This page collects the calculated maximum gap near the Fermi level and maximum atomic spin moment of 8 point defects in crystals that contain magnesium, obtained with HSE06 in VASP. Before these calculations, the crystal structures had been relaxed with LDA.

```
crystal,crystal structure,defect,max. gap near the Fermi level (eV),max. spin moment of an atom (μB)
Mg2TiGeO6,R3,"Bi-doped, cell of 40 atoms",1.759,0.18
MgScGaO4,R3m,"Pb-doped, cell of 28 atoms",1.837,0.20
Mg2Zn3O5,Cm,"Ag-doped, cell of 30 atoms",1.842,0.38
Mg7ZnO8,Cmmm,"N-doped, cell of 32 atoms",3.692,0.39
Mg3Zn2CdO6,P3m1,4.17% N,0.846,0.54
MgTiBi2O6,R3,"Ti-on-Bi antisite (site 2 of 2), cell of 30 atoms",2.211,0.63
MgSnN2,R3m,"Sn vacancy, cell of 63 atoms",0.357,1.06
Mg3MnTe4,P-4m2,"H interstitial, cell of 33 atoms",2.200,4.35
```

The maximum gap near the Fermi level ranges from 0.357 eV for the Sn vacancy in MgSnN2 to 3.692 eV for N-doped Mg7ZnO8. Across these crystals, maximum atomic spin moment and maximum gap near the Fermi level do not follow each other in any clear way.